Gathered in the table are 13 films with (10-11) faces, together with their density of states near the Fermi level and work function as calculated with the unnamed plane-wave code using HSE06. Before these calculations, all structures were relaxed using r2SCAN.

```
crystal        crystal structure    film  DOS within 0.2 eV of the Fermi level (states/eV per atom)  work function (eV)
Ba2Sr7(10-11)              P-3m1  10.5 Å                                                       1.30                2.47
BaSi2(10-11)              P6/mmm  17.3 Å                                                       0.28                3.07
MgB2(10-11)               P6/mmm   6.3 Å                                                       0.28                3.67
TiB2(10-11)               P6/mmm   6.1 Å                                                       0.25                4.48
Ta2N(10-11)                P-31m  13.4 Å                                                       0.36                3.56
Ag(10-11)               P6_3/mmc  11.4 Å                                                       0.26                4.22
ZrO(10-11)                 P-62m   7.8 Å                                                       0.20                3.11
Ta6Al7(10-11)               R-3m   4.4 Å                                                       0.51                4.17
Pt3Ru2(10-11)               R-3m   7.0 Å                                                       0.79                5.23
Ta6V7(10-11)                R-3m  12.8 Å                                                       0.66                4.03
Ti3Sn(10-11)            P6_3/mmc   3.4 Å                                                       0.91                3.82
ZrB2(10-11)               P6/mmm  12.9 Å                                                       0.16                4.13
Ti(10-11)                 P6/mmm  11.4 Å                                                       0.74                4.02
```

The highest density of states near the Fermi level in the set belongs to Ba2Sr7(10-11) (1.30 states/eV per atom), and the lowest to ZrB2(10-11) (0.16 states/eV per atom). No consistent connection between the density of states near the Fermi level and the work function emerges from these data.